### Table of density, lattice parameter c and band gap for crystals of space group Cmcm that contain magnesium

Below are 6 crystals of space group Cmcm that contain magnesium with their density, lattice parameter c and band gap. All values are calculated, with PBE in SIESTA.

```
crystal  density (g/cm³)  c (Å)  band gap (eV)
NaMgVO4            3.108   6.85           3.55
Mg3CdF8            3.671   6.80           4.94
MgCrO4             3.046   6.52           2.31
LaMg2              3.642   5.64           0.00
Mg2ZnGe            4.056   5.47           0.00
SrMg2              2.379   5.38           0.00
```

Where the lattice parameter c is larger, the band gap tends to be larger too. The tendency does not hold for NaMgVO4 and Mg3CdF8. The lattice parameter c of NaMgVO4 is larger (6.85 Å against 6.80 Å), but its band gap (3.55 eV) is smaller than that of Mg3CdF8 (4.94 eV).